Table of band gaps for crystals that contain zirconium

I ran HSE06@PBE calculations in GPAW on 13 crystals that contain zirconium to get their band gaps. The table gives the results. The geometries come from an earlier relaxation with LDA. I did not calculate the mean atomic mass. It comes from the chemical formula alone.

\begin{tabular}{lrrr}
\hline
crystal & structure & mean atomic mass (u) & band gap (eV) \\
\hline
ZrHfSi2O8 & I-4m2 & 37.8 & 7.120 \\
ZrHfSiGeO8 & I-4m2 & 41.5 & 6.924 \\
ZrSiO4 & Amm2 & 30.6 & 6.496 \\
ZrHf3O8 & Pmm2 & 62.9 & 6.360 \\
ZrHfO4 & I-4m2 & 55.6 & 6.071 \\
Zr3HfO8 & C222 & 48.3 & 6.013 \\
CaZrO3 & P3m1 & 35.9 & 5.543 \\
ZrSnO4 & Cmmm & 45.7 & 4.206 \\
ZrHfPb2O6 & P4/mmm & 78.0 & 3.513 \\
ZrHf2Pb3O9 & P4/mmm & 80.9 & 3.501 \\
ZrSnPb2O6 & P4mm & 72.0 & 3.439 \\
ZrSiO4 & Cmmm & 30.6 & 3.427 \\
ZrSi7C8 & P3m1 & 24.0 & 1.841 \\
\hline
\end{tabular}

As far as I can tell, the mean atomic mass and the band gap vary independently in this table.